Each row of the table is one of 15 films that contain tin. The columns give the work function, surface energy and density of states near the Fermi level. All entries were obtained with PBEsol in VASP 6.6.1.

| crystal | crystal structure | film | work function (eV) | surface energy (J/m²) | DOS within 0.2 eV of the Fermi level (states/eV per atom) |
|---|---|---|---|---|---|
| Ti3Sn(001) | Cmcm | 4.7 Å | 4.3 | 1.7 | 1.919 |
| Ti2ZnSn(110) | Pmmm | 11.8 Å | 4.3 | 1.4 | 1.061 |
| Ge4SnC(11-20) | P3m1 | 3.9 Å | 4.5 | 0.4 | 0.709 |
| CuAgPdSn(100) | Pmn2_1 | 6.8 Å | 4.7 | 1.0 | 0.519 |
| NiSn(110) | Pnma | 9.6 Å | 4.4 | 1.5 | 0.510 |
| AuPd2Sn2(11-20) | P3m1 | 8.9 Å | 4.6 | 1.0 | 0.455 |
| InCu2Au2Sn(100) | I4mm | 6.0 Å | 4.6 | 1.0 | 0.448 |
| AuSn2(001) | Pbca | 11.8 Å | 4.4 | 0.6 | 0.436 |
| InAuSn(0001) | R-3m | 22.9 Å | 4.2 | 0.5 | 0.401 |
| SnC(11-20) | R-3m | 5.3 Å | 4.0 | 0.7 | 0.399 |
| SnPb(11-20) | R-3m | 8.5 Å | 3.8 | 0.4 | 0.385 |
| Si3GeSn2C4(11-20) | R3m | 5.1 Å | 4.8 | 1.4 | 0.326 |
| PtSnTe4(110) | Imma | 8.5 Å | 4.8 | 0.3 | 0.285 |
| CuAg2Sn(100) | P2_1/m | 9.8 Å | 4.5 | 0.8 | 0.272 |
| Si6SnC(11-20) | R3m | 11.2 Å | 4.2 | 0.9 | 0.258 |

A crystal's work function gives no clear hint of its surface energy in this set.